Point defects in crystals that contain germanium compared by change in volume per atom and distance to the site's neighbours

The values of change in volume per atom and distance to the site's neighbours in this table are calculated, not measured. They come from optB88-vdW runs in CP2K for 14 point defects in crystals that contain germanium.

```
crystal      crystal structure                                             defect  change in volume (%)  mean distance to neighbours (Å)
Si2Ge                       Pm                          B-doped, cell of 24 atoms                 -3.38                           2.1353
BaMg2Ge2                I4/mmm                         Li-doped, cell of 25 atoms                 -0.80                           2.8115
SiGeSn2                   Pmm2  12.5% As, +0.5% biaxial strain in the (001) plane                 -0.69                           2.6885
Si3Ge8Sn5                   Pm                                            12.5% P                 -0.65                           2.5661
GeSb2Se4                   R3m                         Sn-doped, cell of 28 atoms                 -0.46                           3.0048
Si7Ge3                    Imm2                                           6.67% As                 -0.16                           2.4893
BaAg2Ge2                I4/mmm                                             25% Ga                  0.02                           2.7132
Si9GeC2                     Cm                         Al-doped, cell of 24 atoms                  0.41                           1.9757
Si3Ge5                    P3m1                                             20% Al                  0.44                           2.5123
ScGe2SbTe5                P3m1                                              5% Bi                  0.66                           3.0423
GeSb2Te2Se2                R3m                         Cl-doped, cell of 28 atoms                  0.85                           3.1197
Ge2SnTe2Se                P3m1                         Sb-doped, cell of 24 atoms                  1.67                           2.9913
SiGe2                     C2/m                         Sb-doped, cell of 24 atoms                  3.79                           2.6653
GeSnO4                    Cmmm                         Bi-doped, cell of 24 atoms                  7.14                           2.1911
```

Cl-doped GeSb2Te2Se2 has the largest distance to the site's neighbours in the table, at 3.1197 Å. Al-doped Si9GeC2 has the smallest, at 1.9757 Å. Knowing the change in volume per atom of a crystal in this table says little about its distance to the site's neighbours. The 3 crystals that contain antimony have a mean distance to the site's neighbours of 3.0556 Å. The others have a mean of 2.5218 Å.